# Calculated bulk modulus, shear modulus and mean nearest-neighbour distance of crystals of space group P3m1 that contain sulfur

I calculated the bulk modulus, shear modulus and mean nearest-neighbour distance of 7 crystals of space group P3m1 that contain sulfur with PET-MAD-S 1.6, running UPET 0.3.1, and set out the values in the table below.

\begin{tabular}{lrrr}
\hline
crystal & bulk modulus (GPa) & shear modulus (GPa) & mean nearest-neighbour distance (Å) \\
\hline
ZrMoCS & 173.14 & 82 & 2.320 \\
Zn4TeS3 & 65.81 & 31 & 2.367 \\
Zn2Cd2SeS3 & 62.08 & 22 & 2.401 \\
ZnCdSeS & 59.76 & 21 & 2.442 \\
Zn2Cd3HgS6 & 62.30 & 18 & 2.442 \\
Mg6Se5S & 48.80 & 17 & 2.542 \\
MgHgS2 & 55.93 & 16 & 2.493 \\
\hline
\end{tabular}

Looking down the table, I see that the crystals with a larger mean nearest-neighbour distance mostly show a lower shear modulus. I note an exception in Mg6Se5S and MgHgS2. Although Mg6Se5S has a larger mean nearest-neighbour distance (2.542 Å) than MgHgS2 (2.493 Å), its shear modulus of 17 GPa is higher than the 16 GPa found for MgHgS2. No crystal in the table exceeds Mg6Se5S in mean nearest-neighbour distance (2.542 Å), and none falls below ZrMoCS (2.320 Å). Some of these crystals exist only on paper, and calculations of this kind cannot settle whether all of them can be made.